Crystals of space group Cm: calculated volume per atom, Young's modulus and formation energy

Using SevenNet with SevenNet-l3i5, I calculated the volume per atom, Young's modulus and formation energy of 10 crystals of space group Cm, as listed below. The mean atomic mass did not need a calculation and simply followed from the chemical formula. Whether all of these crystals can be made was not something the calculations could show, and a few exist only on paper.

| crystal | volume per atom (Å³) | Young's modulus (GPa) | mean atomic mass (u) | formation energy (eV/atom) |
|---|---|---|---|---|
| Mg4ZnCd2O7 | 11.0 | 174 | 35.67 | −1.9554 |
| FeCo2Pt | 12.3 | 167 | 92.20 | −0.0753 |
| InPN2O | 13.7 | 101 | 37.96 | −0.5137 |
| Al2GaBAs4 | 21.1 | 79 | 54.27 | −0.2151 |
| Rb6ScAlO6 | 21.6 | 27 | 48.62 | −1.9559 |
| Mg2Zn2Cd2S5O | 21.1 | 54 | 48.37 | −1.0255 |
| TaNb2CO2 | 11.0 | 257 | 68.46 | −1.1007 |
| Si7Ge2Sn2C | 21.0 | 67 | 49.27 | 0.2382 |
| AlGa4Sb2As3 | 26.0 | 64 | 77.42 | −0.2705 |
| Ga5InSb3AsP2 | 26.3 | 67 | 80.47 | −0.2278 |

- Crystals with a higher Young's modulus mostly had a smaller volume per atom.
- Ga5InSb3AsP2 and Mg2Zn2Cd2S5O did not fit this. The Young's modulus of Ga5InSb3AsP2 was higher (67 GPa against 54 GPa), but its volume per atom was larger, 26.3 Å³ against 21.1 Å³.
- Averaged over the 3 crystals that contain aluminium, the Young's modulus was 57 GPa. For the others the mean was 127 GPa.
- Of all the crystals in the table, TaNb2CO2 came out with the highest Young's modulus, 257 GPa, while Rb6ScAlO6 came out with the lowest Young's modulus, 27 GPa.